Calculated ionisation energy and minimum direct gap of films that contain chlorine

This table collects 13 films that contain chlorine together with their ionisation energy and minimum direct gap. The values come from calculations with PBE+D3(BJ), run in VASP 6.6.1. A different method, PBEsol, was used earlier to relax the crystal structures.

| crystal | crystal structure | film | ionisation energy (eV) | minimum direct gap (eV) |
|---|---|---|---|---|
| Cu5I2Cl3(110) | – | 9 Å, I at the surface | 4.566 | 0.87 |
| Cu5Br2Cl3(110) | – | 9 Å, Br at the surface | 5.098 | 1.12 |
| CuCl(110) | – | 9 Å, Cl at the surface | 5.206 | 1.19 |
| Cu5Cl3F2(110) | – | 9 Å, F at the surface | 4.750 | 1.20 |
| Cd2PCl(11-20) | P3m1 | 6.5 Å | 5.380 | 1.21 |
| Na3Ag2Cl5(010) | Immm | 11.0 Å | 5.136 | 2.16 |
| Mg2BrCl3(11-20) | P-6m2 | 6.5 Å | 6.658 | 3.08 |
| Rb2CdCl4(100) | I4/mmm | 13.0 Å | 6.197 | 3.44 |
| CsRbCl2(110) | P4/mmm | 13.5 Å | 5.743 | 4.63 |
| Na2BrCl(110) | P4/mmm | 5.8 Å | 6.680 | 4.73 |
| KCl(001) | rock salt | 15.6 Å | 6.223 | 5.07 |
| BaCl2(010) | Pnma | 9.3 Å | 6.679 | 5.09 |
| KClO4(001) | Pnma | 7.3 Å | 7.523 | 5.65 |

Crystals with a larger minimum direct gap mostly have a higher ionisation energy as well. The trend is not followed by CsRbCl2(110) and Mg2BrCl3(11-20). The minimum direct gap of CsRbCl2(110) is larger (4.63 eV, against 3.08 eV for Mg2BrCl3(11-20)), while the ionisation energy of CsRbCl2(110), at 5.743 eV, is lower than the 6.658 eV of Mg2BrCl3(11-20). We can split the table into two groups: 4 crystals that contain copper, with a mean minimum direct gap of 1.09 eV, and the rest, with a mean of 3.90 eV.